## Gap between filled and empty levels and defect formation energy of point defects in crystals that contain oxygen

Using GPAW and PBEsol, the gap between filled and empty levels and defect formation energy were calculated for 9 point defects in crystals that contain oxygen, as listed in the table below.

| crystal | crystal structure | defect | gap between filled and empty levels (eV) | defect formation energy (eV) |
|---|---|---|---|---|
| CaSO4 | Cmcm | O vacancy (site 2 of 2), cell of 35 atoms | 5.30 | 3.122 |
| Zr2HfSiO8 | I-4 | O interstitial, cell of 25 atoms | 4.01 | 2.137 |
| Mg4ZnO5 | C2/m | O vacancy (next to 6 Mg), cell of 29 atoms | 2.10 | 6.739 |
| TiSnPb2O6 | Amm2 | O vacancy (site 4 of 5), cell of 29 atoms | 1.62 | 3.451 |
| La2SeO2 | P-3m1 | Se vacancy, cell of 29 atoms | 0.04 | 4.574 |
| ScAlCu2O4 | P2/m | Sc-on-Cu antisite (6-fold site), cell of 32 atoms | 0.00 | −1.217 |
| Mg3ZnO4 | Cmmm | Zn vacancy, −1% biaxial strain in the (001) plane, cell of 31 atoms | 0.00 | 5.268 |
| MgZn2O3 | C2/m | Zn vacancy (site 2 of 2), cell of 23 atoms | 0.00 | 4.300 |
| HfO2 | P4_2/nmc | Hf vacancy, −3% biaxial strain in the (001) plane, cell of 23 atoms | 0.00 | 5.681 |

In this table, the defect formation energy and the gap between filled and empty levels show no clear relation.

The defect energies are for neutral defects and for atoms exchanged with the pure elements.